# Computed band gaps of crystals of space group R-3

This file holds band gaps for 8 crystals of space group R-3. The values come from SCAN calculations run in VASP. Structure relaxation was done with PBEsol prior to the calculations listed here. The column for mean atomic mass is taken from the formula. No calculation was needed for it.

\begin{tabular}{lrr}
\hline
crystal & band gap (eV) & mean atomic mass (u) \\
\hline
IrRu3Se8 & 0.000 & 93.9 \\
AlInTe3 & 0.000 & 104.9 \\
AlInSe3 & 0.674 & 75.7 \\
InAgGe2O6 & 1.408 & 46.4 \\
AlInS3 & 2.101 & 47.6 \\
Na2TaNbO6 & 2.740 & 41.6 \\
Ga2O3 & 3.293 & 37.5 \\
Li8SnO6 & 4.713 & 18.0 \\
\hline
\end{tabular}

- As a rule of thumb, a larger band gap comes with a lower mean atomic mass in this table. Some crystals do not follow it.
- One exception is AlInS3. It has a larger band gap than InAgGe2O6 (2.101 eV against 1.408 eV), but its mean atomic mass is higher (47.6 u against 46.4 u).
- Replacing one element by the next one down its group lowers the band gap each time: AlInS3 2.101 eV, AlInSe3 0.674 eV, AlInTe3 0.000 eV.
- The 4 crystals that contain oxygen have a mean band gap of 3.038 eV. The others have a mean of 0.694 eV.